Table of minimum direct gaps for crystals of three elements

I calculated the minimum direct gaps of 8 crystals of three elements with G0W0@PBEsol in VASP, and the table below lists the results. Before these runs, the structures were relaxed with PBEsol. Mean atomic masses follow from the formulas alone.

| crystal | structure | mean atomic mass (u) | minimum direct gap (eV) |
|---|---|---|---|
| LaClO | P4/nmm | 63 | 6.668 |
| ZrHf3O8 | Amm2 | 63 | 6.183 |
| LaYO3 | P3m1 | 55 | 6.139 |
| LaYO3 | P-3m1 | 55 | 5.459 |
| CsHgF3 | cubic perovskite | 78 | 4.862 |
| KNbO3 | cubic perovskite | 36 | 3.297 |
| InAlN2 | R-3m | 42 | 3.262 |
| ScNiBi | half-Heusler | 104 | 1.084 |

I find no clear relation between the mean atomic mass and the minimum direct gap in this table.